Here we look at 8 carbon-doped crystals. The table shows their maximum gap near the Fermi level and substitution energy. We calculated these values with PBEsol, using VASP.

\begin{tabular}{lrrrr}
\hline
crystal & crystal structure & defect & max. gap near the Fermi level (eV) & substitution energy (eV) \\
\hline
ZnTe & zinc blende & C-doped, cell of 32 atoms & 1.17 & 5.34 \\
Al3GaIn2N6 & Cm & C-doped, cell of 36 atoms & 1.27 & 4.44 \\
GaAlN2 & Pmn2\_1 & C-doped, cell of 32 atoms & 2.44 & 4.27 \\
NaLiAsPN4 & I-4 & C-doped, cell of 32 atoms & 2.73 & 3.60 \\
Ge5SnN8 & R-3m & C-doped, cell of 28 atoms & 0.89 & 2.98 \\
HfGe2N4 & Cc & C-doped, cell of 28 atoms & 1.01 & 2.61 \\
Ge3N4 & I-43d & C-doped, cell of 28 atoms & 0.71 & 2.52 \\
AlGa5As6 & R3 & C-doped, cell of 24 atoms & 0.49 & 2.27 \\
\hline
\end{tabular}

Now compare the maximum gap near the Fermi level with the substitution energy. Crystals with a larger maximum gap near the Fermi level mostly have a higher substitution energy as well. This is a tendency, not a strict rule. Take C-doped NaLiAsPN4 and C-doped ZnTe as a counterexample. Their maximum gap near the Fermi level values are 2.73 eV and 1.17 eV. Their substitution energy values are 3.60 eV and 5.34 eV. So C-doped NaLiAsPN4 has the larger maximum gap near the Fermi level, but its substitution energy is lower. The maximum gap near the Fermi level is largest for C-doped NaLiAsPN4. Its value is 2.73 eV. The maximum gap near the Fermi level is smallest for C-doped AlGa5As6. Its value is 0.49 eV. Take the 3 crystals that contain germanium. Their maximum gap near the Fermi level averages 0.87 eV. The other crystals average 1.62 eV. All defects here are neutral. Their energies assume that atoms are exchanged with the pure elements.